# Table of Fermi velocity and density of states near the Fermi level for crystals that contain hydrogen

This table holds calculated Fermi velocity and density of states near the Fermi level for 6 crystals that contain hydrogen, obtained with LDA in Quantum ESPRESSO. The structures had been relaxed beforehand with PBEsol. The mean atomic mass was not a calculated result but followed from the formula.

| crystal | mean Fermi velocity (×10⁵ m/s) | mean atomic mass (u) | DOS within 0.2 eV of the Fermi level (states/eV per atom) |
|---|---|---|---|
| CsTlH2 (R-3m) | 6.2 | 84.83 | 0.184 |
| TaNiH (Amm2) | 4.4 | 80.22 | 0.665 |
| TaMnH (Amm2) | 4.5 | 78.97 | 0.545 |
| TaCrH (Amm2) | 3.8 | 77.98 | 0.618 |
| TaVH (Cm) | 4.5 | 77.63 | 0.615 |
| LaH2 (fluorite) | 5.1 | 46.98 | 0.318 |

Of all entries, the density of states near the Fermi level was highest for TaNiH (0.665 states/eV per atom) and lowest for CsTlH2 (0.184 states/eV per atom). A higher density of states near the Fermi level tended to go with a lower Fermi velocity. TaNiH and TaCrH went against this. TaNiH had the higher density of states near the Fermi level, 0.665 states/eV per atom against 0.618 states/eV per atom, but its Fermi velocity, 4.4 ×10⁵ m/s, was higher than the 3.8 ×10⁵ m/s of TaCrH.